### Volume per atom and density of crystals of space group Pmm2

Below are volume per atom and density for 12 crystals of space group Pmm2. The values were computed with PBEsol, using VASP. The column of mean atomic mass follows directly from each formula.

<table>
<tr><th>crystal</th><th>volume per atom (Å³)</th><th>mean atomic mass (u)</th><th>density (g/cm³)</th></tr>
<tr><td>MgTiPBr</td><td>25.0</td><td>46</td><td>3.03</td></tr>
<tr><td>Mg3SbAs</td><td>26.2</td><td>54</td><td>3.41</td></tr>
<tr><td>Al4Ni2IrRu</td><td>12.6</td><td>65</td><td>8.56</td></tr>
<tr><td>Al3BSb4</td><td>25.2</td><td>72</td><td>4.77</td></tr>
<tr><td>ScTaPb2O6</td><td>13.6</td><td>74</td><td>9.00</td></tr>
<tr><td>TaNbC2</td><td>11.3</td><td>74</td><td>10.90</td></tr>
<tr><td>AlCu6Pb</td><td>13.5</td><td>77</td><td>9.47</td></tr>
<tr><td>HfTa2MoC4</td><td>11.0</td><td>86</td><td>12.87</td></tr>
<tr><td>NiCu2Ag3Sn2</td><td>15.8</td><td>93</td><td>9.79</td></tr>
<tr><td>Cu4AuPd3</td><td>13.4</td><td>96</td><td>11.96</td></tr>
<tr><td>ZrHf2Al</td><td>20.3</td><td>119</td><td>9.72</td></tr>
<tr><td>Ni3Ir5Ge4</td><td>13.5</td><td>119</td><td>14.68</td></tr>
</table>

Volume per atom and density tend to move in opposite directions: where volume per atom is larger, density is mostly lower. The tendency does not hold for NiCu2Ag3Sn2 and Al4Ni2IrRu. Although the volume per atom of NiCu2Ag3Sn2 (15.8 Å³) is larger than that of Al4Ni2IrRu (12.6 Å³), its density (9.79 g/cm³) is higher than that of Al4Ni2IrRu (8.56 g/cm³). The density of NiCu2Ag3Sn2 exceeds that of Al4Ni2IrRu while its volume per atom is also larger. Density is mean atomic mass divided by volume per atom, and the atoms of NiCu2Ag3Sn2 are heavier on average (93 u against 65 u). Likewise, Ni3Ir5Ge4 has a larger volume per atom than TaNbC2 (13.5 Å³ against 11.3 Å³) and still a higher density (14.68 g/cm³ against 10.90 g/cm³). Ni3Ir5Ge4 is denser than TaNbC2 despite a larger volume per atom. Its atoms are heavier on average: 119 u against 74 u. Since density is mean atomic mass divided by volume per atom, this accounts for the difference.